This table covers 11 crystals that contain titanium and gives maximum zone-centre phonon frequency without LO shift and minimum optical phonon frequency for each. The values come from MACE-MPA-0+D3(BJ) calculations run in MACE 0.3.16.

```
crystal	structure	max. phonon at Γ, no LO shift (cm⁻¹)	min. optical phonon at Γ (cm⁻¹)
MgHfTiPbO6	F-43m	874.00	-269.6
BaCaHfTiO6	F-43m	826.72	-163.2
SrTiAl2O6	R32	818.96	-351.1
LaTiAl2O6	I-42m	786.93	-243.9
YTiAl2O6	Imm2	781.10	-140.7
ZrHfTi2O8	Pmm2	636.97	-133.2
TiCdCl2O2	Pmm2	496.55	-112.6
ZrHfTiSiS8	I-4	435.82	-76.7
TiBr2F2	Cmmm	352.91	49.5
ZrHfTi2S8	Pm	344.82	76.2
Zr2TiSe3S3	P3m1	323.53	18.5
```

ZrHfTi2S8 has the highest minimum optical phonon frequency in the table, 76.2 cm⁻¹. SrTiAl2O6 has the lowest minimum optical phonon frequency, −351.1 cm⁻¹. Sort the rows by minimum optical phonon frequency, and the maximum zone-centre phonon frequency without LO shift mostly falls. MgHfTiPbO6 breaks the tendency. With −269.6 cm⁻¹, its minimum optical phonon frequency is higher than the −351.1 cm⁻¹ of SrTiAl2O6. Its maximum zone-centre phonon frequency without LO shift of 874.00 cm⁻¹ is higher than the 818.96 cm⁻¹ of SrTiAl2O6.

The table lists imaginary frequencies as negative numbers. A structure with such a mode is not stable as given.